The table below lists the mean nearest-neighbour distance, bulk modulus and shear modulus of 14 crystals of space group P2/m, all calculated with PBE+D3(BJ) in VASP.

```
crystal	mean nearest-neighbour distance (Å)	bulk modulus (GPa)	shear modulus (GPa)
LaYGeI2	3.041	26	15.57
Sb2TeSeS	2.796	38	24.25
TiSnTe4	2.793	38	15.71
Sb4Se3S3	2.737	39	25.44
ScAgBr4	2.681	17	6.94
HfTaSe4	2.613	43	32.86
HfSeS	2.580	38	27.51
HfPtSe4	2.574	39	22.69
Hf3TiS8	2.487	42	29.97
HfNbS4	2.485	46	35.80
Hf2PtSnS8	2.479	41	28.55
GeSeS	2.474	40	22.98
HfPtS4	2.441	42	25.67
PtSnS4	2.428	45	30.32
```

The mean nearest-neighbour distance ranges from 2.428 Å for PtSnS4 up to 3.041 Å for LaYGeI2. There is a rough trend that the mean nearest-neighbour distance is smaller where the bulk modulus is higher. HfTaSe4 and GeSeS do not follow this. The bulk modulus of HfTaSe4 is higher (43 GPa versus 40 GPa), but its mean nearest-neighbour distance of 2.613 Å is larger than the 2.474 Å of GeSeS.